On the density of states near the Fermi level, maximum shift of a host atom and outward shift of the neighbours of point defects in crystals that contain niobium

The following table contains the density of states near the Fermi level, maximum shift of a host atom and outward shift of the neighbours of 11 point defects in crystals that contain niobium. These values were obtained by calculation with PBE, run in GPAW 26.7.0.

```
crystal	crystal structure	defect	DOS within 0.4 eV of the Fermi level (states/eV per atom)	max. shift of a host atom (Å)	mean outward shift of neighbours (Å)
NbRu6Mo	P4/mmm	Nb vacancy, +2% biaxial strain in the (001) plane, cell of 31 atoms	1.21	0.091	-0.05
Ta2Nb2C3	R3m	C vacancy (site 3 of 3), cell of 27 atoms	0.38	0.101	0.03
NbAl10W	P312	Nb-on-Al antisite (site 1 of 5), cell of 36 atoms	0.25	0.047	0.03
TaNbAl6	C2/m	Ta-on-Al antisite (next to 8 Al, 3 Nb and 1 Ta), cell of 24 atoms	0.32	0.049	0.00
NbGe3	Pm-3n	Ge-on-Nb antisite, cell of 32 atoms	0.81	0.108	0.11
TiNbC2	R-3m	Nb vacancy, cell of 27 atoms	0.28	0.067	0.06
NbW2	I4/mmm	Nb vacancy, −1.6% biaxial strain in the (001) plane, cell of 26 atoms	0.64	0.034	-0.03
Nb3Rh	Pm-3n	Rh vacancy, cell of 31 atoms	1.00	0.016	-0.01
NbW2Mo2	I4mm	W vacancy (8-fold site), cell of 24 atoms	0.67	0.025	-0.02
NbSiC2	R3m	Nb-on-Si antisite, cell of 28 atoms	0.40	0.185	0.14
NbSi5C6	P3m1	Si vacancy (site 5 of 5), cell of 47 atoms	0.18	0.216	0.19
```

- The table showed a tendency for the outward shift of the neighbours to be larger in crystals where the maximum shift of a host atom was larger.
- One exception was the Nb vacancy in NbRu6Mo, whose maximum shift of a host atom of 0.091 Å was larger than the 0.047 Å of the Nb-on-Al antisite in NbAl10W, while its outward shift of the neighbours, -0.05 Å, was smaller than that of the Nb-on-Al antisite in NbAl10W, 0.03 Å.
- The tendency was likewise broken by the Nb vacancy in NbW2 relative to the Rh vacancy in Nb3Rh. With 0.034 Å, the maximum shift of a host atom of the Nb vacancy in NbW2 was larger than the 0.016 Å of the Rh vacancy in Nb3Rh, whereas the outward shift of the neighbours of the Nb vacancy in NbW2 was smaller, at -0.03 Å compared with -0.01 Å.
- No crystal in the table exceeded the Si vacancy in NbSi5C6 in outward shift of the neighbours (0.19 Å), and none fell below the Nb vacancy in NbRu6Mo (-0.05 Å).
- Averaged over the 4 crystals that contain carbon, the outward shift of the neighbours was 0.11 Å, and over the remaining ones 0.00 Å.